Table of films with (110) faces: work function and density of states near the Fermi level

Calculated work function and density of states near the Fermi level are given for 19 films with (110) faces. The calculations were done with PBE in Quantum ESPRESSO. Relaxation of the structures was done beforehand, with PBEsol.

```
crystal         crystal structure                     film  work function (eV)  DOS within 0.2 eV of the Fermi level (states/eV per atom)
Au(110)                       bcc                    9.2 Å               5.119                                                       0.31
CoNiRu2(110)                 Pmmm                    8.4 Å               5.095                                                       1.36
AlIr(110)               CsCl type                   10.6 Å               4.990                                                       0.36
Rh(110)                         –  13 Å, Rh at the surface               4.662                                                       1.49
Ta2RuW(110)                P4/mmm                   11.2 Å               4.654                                                       0.75
AlCu(110)                  P4/mmm                   18.0 Å               4.471                                                       0.34
B4SbAs3(110)                    –  14 Å, Sb at the surface               4.365                                                       0.05
TiAlCoCu(110)                P4mm                    7.9 Å               4.226                                                       0.71
PbBi(110)                  P4/mmm                    7.3 Å               3.904                                                       0.57
Ta2W3Si10(110)                  –  11 Å, Ta at the surface               3.784                                                       0.53
Sc2ZnPt(110)              Heusler                    9.3 Å               3.655                                                       0.76
ScAg(110)                       –  10 Å, Sc at the surface               3.597                                                       1.08
Ti2CN(110)                 P4/mmm                    6.4 Å               3.450                                                       0.31
TiSiGe(110)                  C2/c                    7.6 Å               3.391                                                       0.63
TiN(110)                rock salt                   10.4 Å               3.149                                                       0.46
ScS(110)                rock salt                   14.6 Å               3.100                                                       0.58
La2ScAg3(110)                   –   7 Å, La at the surface               2.677                                                       1.22
LaScAg2(110)                    –  10 Å, La at the surface               2.589                                                       1.16
LuTiN2(110)                P4/mmm                    8.9 Å               2.205                                                       0.23
```

Of all entries, the work function of Au(110) is largest (5.119 eV). That of LuTiN2(110) is smallest (2.205 eV). No clear tendency links the work function to the density of states near the Fermi level in these data. For Au(110), the work function is 5.119 eV, and for CoNiRu2(110), 5.095 eV. These are nearly the same. The density of states near the Fermi level values, 0.31 states/eV per atom and 1.36 states/eV per atom, are not.